The following table gives calculated values of the estimated Vickers hardness, mean nearest-neighbour distance, Debye temperature and elastic constant C13 for 18 crystals that contain silicon. All calculations were carried out with GFN1-xTB in tblite 0.8.0.

```
crystal,structure,estimated Vickers hardness (GPa),mean nearest-neighbour distance (Å),elastic Debye temperature (K),C13 (GPa)
SiSn2,P3m1,2.79,2.625,209,40.7
SiSn,P6_3mc,3.05,2.613,237,43.1
Si2GeSn3,I-4m2,3.25,2.581,233,54.8
SiSn,P-3m1,2.35,2.542,207,41.9
SiGe7,P3m1,5.15,2.493,312,38.7
Si5Ge4Sn3,P3m1,4.28,2.490,291,38.9
Si2Sn,P3m1,4.57,2.490,318,42.3
Si3Ge5Sn2,R3m,4.56,2.473,293,42.2
Si5Ge6Sn,P3m1,5.07,2.467,333,44.1
Si2Sn,I4_1/amd,4.74,2.461,325,61.8
SiGe,R-3m,5.90,2.447,383,44.9
Si4GeSn,I-4m2,4.86,2.447,350,63.0
Si7Sn3,R3m,4.83,2.445,335,42.3
Si7Sn,P-4m2,5.83,2.436,431,62.5
Si8GeSn,R3m,5.67,2.429,413,46.1
Si7Sn,I-42m,6.11,2.427,440,66.1
Si5SnC6,P3m1,18.70,1.934,817,82.4
SiGeC6,P-4m2,31.62,1.705,1135,199.8
```

The highest elastic constant C13 in the table was that of SiGeC6, 199.8 GPa, and the lowest was that of SiGe7, 38.7 GPa. Where the Debye temperature was higher, the elastic constant C13 was mostly higher too. This did not hold for Si7Sn3 and Si2GeSn3. The Debye temperature of Si7Sn3 was higher (335 K against 233 K), while its elastic constant C13 was lower (42.3 GPa against 54.8 GPa). Crystals that contain tin, of which there were 15, had a mean elastic constant C13 of 51.5 GPa, compared with 94.5 GPa for all others.